For 17 crystals that contain oxygen, the formation energy, band gap and density were calculated with r2SCAN+D3(BJ), using VASP 6.6.1. The values are given in the table below. Whether each of these crystals can actually be made is not established by such calculations. Some are known only on paper.

```
crystal,formation energy (eV/atom),band gap (eV),density (g/cm³)
CO2 (R-3c),-1.353,7.3,1.80
SiO2 (P3_221),-3.077,6.7,2.69
SiO2 (P3_121),-3.077,6.7,2.69
Si3GeO8 (I-42m),-2.540,4.6,3.70
Ba4SnPbO8 (Cmmm),-2.513,2.4,7.02
MgSnO2 (P2_1/m),-2.040,2.0,4.67
Ag2TeO3 (Pma2),-0.618,1.7,7.44
PtO2 (CdI2 type),-0.577,1.6,10.93
Hg4TeSO8 (P2),-0.875,1.5,7.25
NiO2 (CdI2 type),-0.888,1.2,5.17
Cd2SeO (P-4m2),-0.905,0.5,6.29
Mg2CdSn5O8 (Pm),-1.669,0.3,5.41
Hg2GeSnO5 (P3m1),-1.009,0.0,8.54
Cd2FeClO3 (P4/nmm),-1.270,0.0,6.28
CuO2 (R-3m),-0.122,0.0,5.47
Ga2CdSiO6 (P-6m2),-1.694,0.0,5.43
HgO (rock salt),-0.285,0.0,12.55
```

A mean formation energy of -2.597 eV/atom is found for the 4 crystals that contain silicon, compared with -1.086 eV/atom for the rest. As a rule, the crystals with the higher formation energy are also those with the higher density. This does not hold for NiO2 and Ba4SnPbO8. The formation energy of NiO2 is higher (-0.888 eV/atom against -2.513 eV/atom), but its density is lower (5.17 g/cm³ against 7.02 g/cm³).